# A computational survey of density of states near the Fermi level and work function in films that contain silicon

Calculated values of the density of states near the Fermi level and work function are presented for 15 films that contain silicon. The calculations were carried out with SIESTA at the PBEsol level. Prior to these calculations, all structures were relaxed using r2SCAN.

| crystal | crystal structure | film | DOS within 0.2 eV of the Fermi level (states/eV per atom) | work function (eV) |
|---|---|---|---|---|
| Ru2Si(100) | Pnma | 5.2 Å | 1.07 | 4.251 |
| LaSi(001) | Pnma | 9.0 Å | 0.94 | 2.544 |
| HfVSi(100) | P4/nmm | 7.2 Å | 0.91 | 3.768 |
| ScAuSi(11-20) | P-6m2 | 4.2 Å | 0.88 | 4.048 |
| HfSi(100) | Pnma | 3.4 Å | 0.86 | 2.747 |
| HfNi2Si2(100) | I4/mmm | 7.4 Å | 0.82 | 4.511 |
| W2MoSi5Ge(010) | Cm | 6.8 Å | 0.71 | 4.257 |
| LaPt2Si2(110) | P4/nmm | 4.3 Å | 0.66 | 3.739 |
| Zr3Ru2MoSi3(010) | Amm2 | 11.8 Å | 0.63 | 3.665 |
| Ni2MoSi3(11-20) | R3m | 3.7 Å | 0.63 | 4.500 |
| BaPtSi3(100) | I4mm | 4.4 Å | 0.55 | 3.120 |
| TiNiSiGe(100) | Pmn2_1 | 7.7 Å | 0.53 | 4.192 |
| HfTiSi3Ge(100) | C2 | 4.3 Å | 0.52 | 4.042 |
| Co2NiSi6(11-20) | P-3m1 | 3.8 Å | 0.52 | 4.590 |
| ZrTiSi4(001) | C2/m | 21.7 Å | 0.24 | 4.106 |

The work function and the density of states near the Fermi level do not appear to be related in any systematic way here. For ScAuSi(11-20) and HfTiSi3Ge(100), the work function differs only slightly (4.048 eV versus 4.042 eV), while the density of states near the Fermi level differs clearly (0.88 states/eV per atom versus 0.52 states/eV per atom).